**Transverse speed of sound and density in a set of crystals that contain cadmium**

Listed here are 9 crystals that contain cadmium with their transverse speed of sound and density, calculated at the LDA level using Quantum ESPRESSO.

| crystal | structure | transverse speed of sound (km/s) | density (g/cm³) |
|---|---|---|---|
| MgCdO2 | P4/mmm | 3.449 | 6.25 |
| ZrCdO3 | R-3 | 2.720 | 6.56 |
| Ba3CdO4 | Pm-3m | 2.452 | 6.55 |
| ZnCd2HgS4 | P-4m2 | 1.910 | 5.67 |
| GaInCdTe4 | I-4 | 1.751 | 6.13 |
| CdSe | zinc blende | 1.673 | 5.84 |
| Ba3ZnCd2 | P-3m1 | 1.660 | 5.93 |
| ZnCd2HgTe4 | P-4m2 | 1.599 | 6.57 |
| CdTe | wurtzite | 1.563 | 6.01 |

Of the crystals in the table, ZnCd2HgTe4 has the highest density (6.57 g/cm³) and ZnCd2HgS4 the lowest (5.67 g/cm³). Sorting the crystals by density does not bring their transverse speeds of sound into any recognizable pattern. With a density of 6.56 g/cm³, ZrCdO3 is close to ZnCd2HgTe4 at 6.57 g/cm³. Their transverse speeds of sound, 2.720 km/s and 1.599 km/s, are clearly different.